## Crystals of two elements compared by density, maximum zone-centre phonon frequency without LO shift and minimum optical phonon frequency

This table gathers the density, maximum zone-centre phonon frequency without LO shift and minimum optical phonon frequency of 6 crystals of two elements, all computed at the PET-OMat-S level with UPET.

| crystal | density (g/cm³) | max. phonon at Γ, no LO shift (cm⁻¹) | min. optical phonon at Γ (cm⁻¹) |
|---|---|---|---|
| NiSi (Pmmn) | 6.229 | 412 | 183.8 |
| BaLi2 (P6/mmm) | 2.228 | 265 | 158.2 |
| MnFe3 (C2/m) | 8.396 | 249 | 113.7 |
| RuSb2 (Pnnm) | 8.743 | 235 | 86.6 |
| Zn3Sb2 (P4_2/nmc) | 5.650 | 187 | -30.5 |
| Mn8Cr (I4/mmm) | 8.076 | 257 | -94.8 |

The spread in minimum optical phonon frequency is bounded by Mn8Cr, at -94.8 cm⁻¹, and NiSi, at 183.8 cm⁻¹. There is a general tendency for the maximum zone-centre phonon frequency without LO shift to be higher where the minimum optical phonon frequency is higher. One departure from the rule concerns RuSb2 and Mn8Cr. Although RuSb2 has the higher minimum optical phonon frequency (86.6 cm⁻¹, compared with -94.8 cm⁻¹), its maximum zone-centre phonon frequency without LO shift of 235 cm⁻¹ is lower than the 257 cm⁻¹ of Mn8Cr. Negative numbers in this table of phonon frequencies represent imaginary frequencies. Their appearance tells us that the structure is not stable as it stands.